Crystals that contain bismuth: density, shear modulus and bulk modulus

Calculated density, shear modulus and bulk modulus are tabulated for 8 crystals that contain bismuth. Calculations were done with PET-OMat-S in UPET. Mean atomic masses are taken from the formulas, not from the calculations.

```
crystal         structure  density (g/cm³)  shear modulus (GPa)  bulk modulus (GPa)  mean atomic mass (u)
Al4Bi2SbP            Pmm2             4.85                 27.2               48.54                  84.8
Al2Ga2Bi3As          Fmm2             6.02                 24.3               41.52                 111.9
LuPtBi       half-Heusler            12.99                 43.7               94.91                 193.0
Li2MgBi            P4/mmm             4.84                 23.7               30.99                  61.8
HfPdBi               I4mm            12.35                 19.6               86.41                 164.6
AlGaBiAs       I2_12_12_1             5.60                 28.6               46.35                  95.2
MnCrBiP              P3m1             8.25                 34.0               62.86                  86.7
In5Ni2Ag2Bi          P3m1             8.51                 14.6               60.80                 111.6
```

A tendency is seen: as the bulk modulus rises, the density mostly rises with it. The trend is not followed by Al4Bi2SbP and Al2Ga2Bi3As. The bulk modulus of Al4Bi2SbP is higher (48.54 GPa, against 41.52 GPa for Al2Ga2Bi3As), while the density of Al4Bi2SbP, at 4.85 g/cm³, is lower than the 6.02 g/cm³ of Al2Ga2Bi3As. At 94.91 GPa, the bulk modulus of LuPtBi is the highest in the table. The lowest is that of Li2MgBi, at 30.99 GPa.